### Calculated ionisation energy, electron affinity and minimum direct gap for films that contain potassium

The following table gives the ionisation energy, electron affinity and minimum direct gap for 9 films that contain potassium. The values are results of LDA calculations run in CP2K. The underlying structures are those obtained from an earlier relaxation with PBEsol.

| crystal | crystal structure | film | ionisation energy (eV) | electron affinity (eV) | minimum direct gap (eV) |
|---|---|---|---|---|---|
| KTlCl2(10-10) | P-3m1 | 3.7 Å | 6.0 | 2.767 | 3.276 |
| KLaTi2O6(100) | I-42m | 5.5 Å | 5.3 | 2.284 | 3.138 |
| KF(110) | rock salt | 15.0 Å | 5.9 | 1.043 | 4.862 |
| KLaTiO4(100) | P4/nmm | 7.6 Å | 4.9 | 2.007 | 2.912 |
| K3Sb(0001) | P6_3/mmc | 21.4 Å | 2.6 | 2.116 | 0.499 |
| KBrF6(11-20) | R-3 | 3.8 Å | 8.9 | 5.131 | 3.807 |
| K3Na2Cl5(010) | Immm | 9.1 Å | 6.5 | 1.742 | 4.776 |
| KAlTe2(101) | I4/mcm | 8.0 Å | 4.9 | 3.028 | 1.982 |
| KTi2AlO6(110) | Amm2 | 6.4 Å | 4.1 | 3.592 | 0.499 |

The ionisation energy and the minimum direct gap show a broad tendency to go together. Crystals with a higher ionisation energy mostly also have a larger minimum direct gap. Against this tendency, KBrF6(11-20) has a higher ionisation energy than KF(110) (8.9 eV and 5.9 eV) but a smaller minimum direct gap (3.807 eV and 4.862 eV).